Below are density, mean nearest-neighbour distance and formation energy of 15 crystals that contain titanium. We calculated them with UPET 0.3.1 at the PET-MAD-S 1.6 level. Note on the mass column: these values come from the formulas, not from the calculations.

| crystal | structure | density (g/cm³) | mean atomic mass (u) | mean nearest-neighbour distance (Å) | formation energy (eV/atom) |
|---|---|---|---|---|---|
| TiW4 | C2/m | 16.3 | 156.6 | 2.725 | -0.10 |
| TiWN | Cm | 11.3 | 81.9 | 2.064 | -0.93 |
| Ti2Mo3 | C2/m | 8.0 | 76.7 | 2.691 | -0.11 |
| Ti3Sn | P6_3/mmc | 6.1 | 65.6 | 2.930 | -0.33 |
| Zr2TiTaSi4 | Pm | 6.7 | 65.5 | 2.525 | -0.81 |
| Zr2HfTiSi4 | Pm | 6.4 | 65.1 | 2.552 | -0.89 |
| HfTiC2 | P4/nmm | 9.1 | 62.6 | 2.180 | -1.05 |
| HfTi2VSi4Ge4 | C222 | 6.7 | 60.7 | 2.561 | -0.38 |
| Ti3Ga | P6_3/mmc | 5.5 | 53.3 | 2.789 | -0.37 |
| TiTaAl6 | Cmmm | 5.2 | 48.8 | 2.702 | -0.41 |
| TiMoN2 | C2/m | 7.2 | 43.0 | 2.145 | -1.15 |
| Ti3S4 | P6_3/m | 3.4 | 38.8 | 2.427 | -1.70 |
| ZrTi2VC4 | Pmmm | 5.6 | 35.7 | 2.155 | -0.88 |
| ZrTiH2 | Pm | 5.1 | 35.3 | 1.916 | -0.41 |
| TiAl5 | P-3m1 | 3.1 | 30.5 | 2.788 | -0.06 |

In this table, mean nearest-neighbour distance and formation energy tend to rise together. An example against the trend: Ti3S4 has a mean nearest-neighbour distance of 2.427 Å, ZrTiH2 one of 1.916 Å. The formation energy of Ti3S4 is -1.70 eV/atom, which is lower than -0.41 eV/atom for ZrTiH2. TiAl5 has the highest formation energy here (-0.06 eV/atom). Ti3S4 has the lowest (-1.70 eV/atom).